Crystals that contain potassium: formation energy, volume per atom and band gap

The table lists formation energy, volume per atom and band gap for 8 crystals that contain potassium, calculated with AM05 in Quantum ESPRESSO. The mean atomic mass follows directly from each formula and is not an output of the calculations.

| crystal | structure | formation energy (eV/atom) | mean atomic mass (u) | volume per atom (Å³) | band gap (eV) |
|---|---|---|---|---|---|
| KMgF3 | cubic perovskite | -3.1950 | 24 | 13.028 | 7.026 |
| KNaTaNbO6 | Pmmm | -2.5356 | 43 | 12.560 | 1.835 |
| KNbO3 | P4mm | -2.4897 | 36 | 12.942 | 1.565 |
| KZnF3 | cubic perovskite | -2.4616 | 32 | 13.605 | 3.650 |
| RbKCd2F6 | Fm-3m | -2.3384 | 46 | 17.482 | 2.974 |
| KPdF3 | cubic perovskite | -1.7406 | 41 | 15.437 | 0.000 |
| KPtF3 | cubic perovskite | -1.4610 | 58 | 16.166 | 0.000 |
| KN3 | R-3m | -0.1686 | 20 | 21.089 | 4.402 |

- No crystal in the table exceeds KN3 in volume per atom (21.089 Å³), and none falls below KNaTaNbO6 (12.560 Å³).
- In this table, a higher formation energy usually comes with a larger volume per atom.
- The tendency fails for KNaTaNbO6 compared with KMgF3. Its formation energy is higher (-2.5356 eV/atom against -3.1950 eV/atom), but its volume per atom is smaller (12.560 Å³ against 13.028 Å³).